# Table of formation energy, elastic constant C11, Young's modulus and elastic constant C44 for crystals of space group Fd-3m

For 13 crystals of space group Fd-3m we calculated the formation energy, elastic constant C11, Young's modulus and elastic constant C44 with PBEsol in the unnamed plane-wave code, and the results are gathered in the table below.

```
crystal   formation energy (eV/atom)  C11 (GPa)  Young's modulus (GPa)  C44 (GPa)
Sr2NF                         -1.924      107.9                   94.6       40.5
Ni3S4                         -0.492      207.4                  129.5       45.2
LiZn                          -0.198       65.6                   74.8       52.1
Si2C                           0.591      187.5                  140.7       56.9
Sc2Zr2O7                      -3.323      332.9                  212.5       63.8
Ni3O4                         -0.856      292.1                  163.7       67.0
Lu2Zr2O7                      -3.467      321.5                  235.6       83.1
Lu2Hf2O7                      -3.509      331.6                  248.7       89.2
La2Zr2O7                      -3.568      279.0                  224.5       91.6
Ni3N4                          0.500      344.4                  208.3       93.9
Lu2Ti2O7                      -3.369      365.1                  270.9       97.4
La2Mn2O7                      -2.547      286.4                  232.4      102.7
Lu2Ge2O7                      -2.685      397.9                  310.9      114.8
```

The highest formation energy in the table belongs to Si2C (0.591 eV/atom), and the lowest to La2Zr2O7 (-3.568 eV/atom). Sorting the table by Young's modulus shows the formation energy mostly falling, so crystals with a higher Young's modulus usually have a lower formation energy. The tendency does not hold for Lu2Ge2O7 and La2Zr2O7. Although the Young's modulus of Lu2Ge2O7 is higher (310.9 GPa against 224.5 GPa), its formation energy is higher than that of La2Zr2O7 (-2.685 eV/atom against -3.568 eV/atom). The same happens with Ni3N4 and Sr2NF: although the Young's modulus of Ni3N4 is higher (208.3 GPa compared with 94.6 GPa), the formation energy of Ni3N4 is higher, at 0.500 eV/atom against -1.924 eV/atom for Sr2NF. The 8 crystals that contain oxygen have a mean formation energy of -2.916 eV/atom, while the others average -0.305 eV/atom.